## Point defects in crystals that contain zinc: change in volume per atom and distance to the site's neighbours

Each row holds one of 9 point defects in crystals that contain zinc, together with its change in volume per atom and distance to the site's neighbours. The values come from PBE+D3(BJ) calculations run in VASP.

| crystal | crystal structure | defect | change in volume (%) | mean distance to neighbours (Å) |
|---|---|---|---|---|
| ZnIn2S4 | R3m | 25% Sn | 1.34 | 2.708 |
| ZnCd2Cl6 | P-3m1 | 25% Ga | -0.70 | 2.608 |
| MgZnCl4 | C2/m | 16.7% Ga | 1.19 | 2.591 |
| Ta2ZnS4 | P-3m1 | Ni-doped, cell of 28 atoms | -1.27 | 2.421 |
| ZnCu5Te2S4 | P3m1 | 25% P | -0.35 | 2.220 |
| ZnSnTeC | I2_12_12_1 | 25% Sb, −1% biaxial strain in the (001) plane | 0.70 | 2.216 |
| ZnAl2SiO6 | P-3m1 | Nb-doped, cell of 40 atoms | 1.75 | 2.089 |
| Zn2NCl | P3m1 | 11.1% C, +2% biaxial strain in the (0001) plane | 0.59 | 2.009 |
| ZnAu2SiO4 | P-3m1 | 25% N | -9.75 | 1.853 |

No clear connection between change in volume per atom and distance to the site's neighbours can be seen in these data. Of all entries, Nb-doped ZnAl2SiO6 has the largest change in volume per atom (1.75 %) and ZnAu2SiO4 with 25% N the smallest (-9.75 %).